Here are the substitution energy, distance to the site's neighbours and maximum gap near the Fermi level I calculated for 11 point defects in crystals that contain aluminium, using r2SCAN as implemented in VASP.

| crystal | crystal structure | defect | substitution energy (eV) | mean distance to neighbours (Å) | max. gap near the Fermi level (eV) |
|---|---|---|---|---|---|
| Al2O3 | R-3c | Mn-doped, cell of 40 atoms | 3.8 | 1.9916 | 2.0 |
| YAlO3 | Imma | Cd-doped, cell of 40 atoms | 8.5 | 2.3521 | 4.9 |
| Al2Ga4As3P3 | Pm | Si-doped, cell of 24 atoms | 2.2 | 2.4040 | 1.1 |
| Al6AsP5 | Cm | Si-doped, cell of 36 atoms | 3.0 | 2.4259 | 1.5 |
| AlAs | zinc blende | Si-doped, cell of 54 atoms | 2.6 | 2.4302 | 1.6 |
| AlGaAsP | R3m | Ge-doped, cell of 28 atoms | 2.3 | 2.4348 | 1.6 |
| AlInB2P4 | Amm2 | Sn-doped, cell of 32 atoms | 2.5 | 2.4752 | 0.6 |
| Al2Se3 | R3 | As-doped, cell of 40 atoms | 1.1 | 2.4773 | 1.7 |
| Al3InSb2AsP | Pmm2 | S-doped, cell of 32 atoms | 0.6 | 2.5253 | 0.7 |
| Al5InSb6 | Pm | Sn-doped, cell of 24 atoms | 1.3 | 2.6682 | 1.1 |
| AlIn2As3 | I-4m2 | Se-doped, cell of 30 atoms | 0.5 | 2.6706 | 0.7 |

- The largest distance to the site's neighbours belongs to Se-doped AlIn2As3 and the smallest distance to the site's neighbours belongs to Mn-doped Al2O3, with values of 2.6706 Å and 1.9916 Å.
- The substitution energy tends to move opposite to the distance to the site's neighbours, in the sense that crystals whose distance to the site's neighbours is larger mostly have a lower substitution energy.
- Not every pair fits, though. Si-doped AlAs has a distance to the site's neighbours of 2.4302 Å and Si-doped Al2Ga4As3P3 one of 2.4040 Å, so Si-doped AlAs is the one with the larger distance to the site's neighbours, and still its substitution energy of 2.6 eV is higher than the 2.2 eV of Si-doped Al2Ga4As3P3.
- The mean distance to the site's neighbours is 2.5848 Å for the 4 crystals that contain indium and 2.3594 Å for all the others.

Each defect is neutral, and its energy is for atoms exchanged with the pure elements.